Computed density of states near the Fermi level, mean nearest-neighbour distance and Fermi velocity for a set of crystals that contain carbon

Below are 6 crystals that contain carbon. For each one, VASP calculations at the AM05 level give the density of states near the Fermi level, mean nearest-neighbour distance and Fermi velocity shown.

```
crystal          DOS within 0.2 eV of the Fermi level (states/eV per atom)  mean nearest-neighbour distance (Å)  mean Fermi velocity (×10⁵ m/s)
MoC (rock salt)                                                       0.61                               2.1622                            6.08
V2AlC (R-3m)                                                          0.81                               2.1874                            2.49
VC (rock salt)                                                        0.54                               2.0560                            4.83
GeSnPbC (P3m1)                                                        0.50                               2.3673                            6.78
TaGeSnC (Pmm2)                                                        0.50                               2.2351                            4.77
HfTaC2 (P4/mmm)                                                       0.27                               2.2465                            8.03
```

Sort the table by mean nearest-neighbour distance, and the density of states near the Fermi level mostly decreases along it. V2AlC and VC go against the tendency. The mean nearest-neighbour distance of V2AlC is larger (2.1874 Å, compared with 2.0560 Å), and still its density of states near the Fermi level is higher: 0.81 states/eV per atom compared with 0.54 states/eV per atom.

A similar mean nearest-neighbour distance does not guarantee a similar density of states near the Fermi level: TaGeSnC and HfTaC2 have 2.2351 Å and 2.2465 Å, but 0.50 states/eV per atom and 0.27 states/eV per atom. Of all entries, GeSnPbC shows the largest mean nearest-neighbour distance (2.3673 Å) and VC the smallest (2.0560 Å).